## Values of density of states near the Fermi level and maximum atomic spin moment in point defects in crystals that contain palladium

Below are calculated density of states near the Fermi level and maximum atomic spin moment for 8 point defects in crystals that contain palladium. The values come from PBEsol calculations run in VASP 6.6.1.

```
crystal       crystal structure                                                defect  DOS within 0.4 eV of the Fermi level (states/eV per atom)  max. spin moment of an atom (μB)
Fe3Ni4Pd3Pt2               P2/m                                              12.5% Cu                                                       0.94                               3.1
Fe3Ni5PdPt3                Pmmm                                                10% Cu                                                       0.98                               3.1
FePd                       R-3m                                              12.5% Ni                                                       0.94                               2.8
Fe6PdPt                  P4/mmm  Fe vacancy (next to 8 Fe and 4 Pd), cell of 31 atoms                                                       1.16                               2.7
Co2Pd                     P-6m2                                                25% Au                                                       1.05                               1.9
Co3Pd                     P-6m2                                                25% Pt                                                       0.98                               1.7
Co5Pd                    P4/mmm                                                20% Cu                                                       0.97                               1.7
VPd3                     I4/mmm                                                 20% W                                                       0.82                               0.6
```

Of the entries, 4 contain iron. Their mean maximum atomic spin moment is 2.9 μB, compared with 1.5 μB for the remainder. Maximum atomic spin moment and density of states near the Fermi level show no consistent trend with respect to each other here.